The volume per atom, lattice parameter c and density given here for 10 crystals of space group Amm2 that contain carbon are calculated values, obtained with GFN1-xTB in tblite.

| crystal | volume per atom (Å³) | c (Å) | density (g/cm³) |
|---|---|---|---|
| Si8GeSn6C | 23.3 | 11.422 | 4.6 |
| Ge15C | 22.7 | 11.268 | 5.0 |
| Si2Ge3Sn2C | 21.6 | 10.977 | 5.0 |
| Si5SnC2 | 16.5 | 10.681 | 3.6 |
| ZrSi3C4 | 12.5 | 9.252 | 3.7 |
| HfSi3C4 | 12.5 | 9.306 | 5.2 |
| Si3SnC4 | 11.7 | 9.115 | 4.5 |
| SiC | 11.4 | 9.378 | 2.9 |
| TiSi3C4 | 11.3 | 8.989 | 3.3 |
| Ti3MoCN3 | 9.4 | 8.452 | 6.5 |

In most cases, the lattice parameter c is larger where the volume per atom is larger. The tendency is not followed by ZrSi3C4 and SiC. Although the volume per atom of ZrSi3C4 is larger (12.5 Å³ against 11.4 Å³), its lattice parameter c is smaller than that of SiC (9.252 Å against 9.378 Å). The 3 crystals that contain germanium have a mean lattice parameter c of 11.222 Å, against 9.310 Å for the remaining ones.